## Change in volume per atom, substitution energy and distance to the site's neighbours in point defects in crystals that contain silicon

Listed here are 7 point defects in crystals that contain silicon with their change in volume per atom, substitution energy and distance to the site's neighbours, as calculated with rev-vdW-DF2 in CP2K.

```json
[
  {"crystal": "ZrCo2Si2", "crystal structure": "I4/mmm", "defect": "W-doped, cell of 25 atoms", "change in volume (%)": -1.765, "substitution energy (eV)": 3.3, "mean distance to neighbours (Å)": 2.93},
  {"crystal": "Co4SiGe3", "crystal structure": "R3", "defect": "Sb-doped, cell of 32 atoms", "change in volume (%)": 3.249, "substitution energy (eV)": 2.2, "mean distance to neighbours (Å)": 2.76},
  {"crystal": "BaSi2", "crystal structure": "Pnma", "defect": "Pd-doped, cell of 24 atoms", "change in volume (%)": -1.675, "substitution energy (eV)": 0.8, "mean distance to neighbours (Å)": 2.59},
  {"crystal": "Si7Ge3", "crystal structure": "R3m", "defect": "Sn-doped, cell of 30 atoms", "change in volume (%)": 1.673, "substitution energy (eV)": 0.5, "mean distance to neighbours (Å)": 2.57},
  {"crystal": "Si2Ge3Sn", "crystal structure": "Pmn2_1", "defect": "Al-doped, cell of 24 atoms", "change in volume (%)": 0.712, "substitution energy (eV)": -0.1, "mean distance to neighbours (Å)": 2.49},
  {"crystal": "SiGe2Sn", "crystal structure": "R3m", "defect": "Ga-doped, cell of 28 atoms", "change in volume (%)": -2.006, "substitution energy (eV)": -0.3, "mean distance to neighbours (Å)": 2.47},
  {"crystal": "Si3C", "crystal structure": "P-4m2", "defect": "Ga-doped, +1.2% biaxial strain in the (001) plane, cell of 32 atoms", "change in volume (%)": 0.958, "substitution energy (eV)": 0.7, "mean distance to neighbours (Å)": 2.33}
]
```

The change in volume per atom ranges from -2.006 % for Ga-doped SiGe2Sn to 3.249 % for Sb-doped Co4SiGe3. Sorting the crystals by substitution energy brings no clear order into their change in volume per atom. A mean change in volume per atom of 0.907 % for the 4 crystals that contain germanium stands against a mean of -0.827 % for all others. Defect energies in this entry are for neutral defects whose atoms are exchanged with the pure elements.